### Crystals of space group I4/mmm that contain ruthenium: density of states near the Fermi level, density and volume per atom

Calculations with r2SCAN in VASP were performed for 9 crystals of space group I4/mmm that contain ruthenium, and the resulting density of states near the Fermi level, density and volume per atom are collected in the table below.

| crystal | DOS within 0.2 eV of the Fermi level (states/eV per atom) | density (g/cm³) | volume per atom (Å³) |
|---|---|---|---|
| YRu2P2 | 0.34 | 7.536 | 15.56 |
| ThGa2Ru2 | 0.39 | 10.436 | 18.25 |
| Al6Cu2Ru | 0.41 | 4.465 | 16.12 |
| ThRu2Ge2 | 0.44 | 10.548 | 18.24 |
| ThRu2Si2 | 0.44 | 9.429 | 17.27 |
| ThRu2Sn2 | 0.45 | 10.305 | 21.64 |
| GdRu2Ge2 | 0.48 | 9.381 | 17.87 |
| ThRu2Pb2 | 0.49 | 12.265 | 22.98 |
| V7Ru | 1.09 | 7.192 | 13.21 |

In this set, the volume per atom is largest for ThRu2Pb2 and smallest for V7Ru, with values of 22.98 Å³ and 13.21 Å³. Crystals with a larger volume per atom mostly have a higher density as well. This does not hold for ThRu2Sn2 and ThRu2Ge2. The volume per atom of ThRu2Sn2 is larger (21.64 Å³ against 18.24 Å³), but its density is lower (10.305 g/cm³ against 10.548 g/cm³). Density equals mean atomic mass over volume per atom. If the mass is given in u and the volume in Å³, a factor of 1.6605 converts the result to g/cm³. Taken together, the 5 crystals that contain thorium give a mean volume per atom of 19.68 Å³, the remaining ones a mean of 15.69 Å³. Along ThRu2Si2 17.27 Å³, ThRu2Ge2 18.24 Å³, ThRu2Sn2 21.64 Å³, ThRu2Pb2 22.98 Å³, where only one element moves down its group, each step is accompanied by a rise in the volume per atom.